The gap between filled and empty levels and maximum atomic spin moment of point defects in crystals that contain oxygen

The table below lists the gap between filled and empty levels and maximum atomic spin moment of 7 point defects in crystals that contain oxygen, all calculated with r2SCAN+rVV10 in the unnamed plane-wave code.

\begin{tabular}{lrrrr}
\hline
crystal & crystal structure & defect & gap between filled and empty levels (eV) & max. spin moment of an atom (μB) \\
\hline
CoMoTeO6 & – & Mo vacancy, sheet, cell of 35 atoms & 1.14 & 2.66 \\
LiLa2FeO6 & R-3 & Ru-doped, cell of 40 atoms & 0.82 & 2.46 \\
Ta2NiO6 & P4\_2/mnm & Cu-doped, cell of 36 atoms & 0.79 & 1.69 \\
LaYAl2O6 & R32 & Pb-doped, cell of 40 atoms & 0.53 & 0.15 \\
SrTiO3 & cubic perovskite & C-doped, cell of 40 atoms & 0.50 & 1.02 \\
YAl3B4O12 & R32 & Zn-doped, cell of 40 atoms & 0.00 & 0.13 \\
Ba3Nb2ZnO9 & P-3m1 & Nb vacancy, cell of 29 atoms & 0.00 & 0.87 \\
\hline
\end{tabular}

The gap between filled and empty levels tends to follow the maximum atomic spin moment. Crystals whose maximum atomic spin moment is larger mostly show a larger gap between filled and empty levels, though not in every case. Compare C-doped SrTiO3 with Pb-doped LaYAl2O6. The maximum atomic spin moment is 1.02 μB for C-doped SrTiO3 and 0.15 μB for Pb-doped LaYAl2O6, so that of C-doped SrTiO3 is larger. Even so, the gap between filled and empty levels of C-doped SrTiO3, 0.50 eV, is smaller than that of Pb-doped LaYAl2O6, 0.53 eV.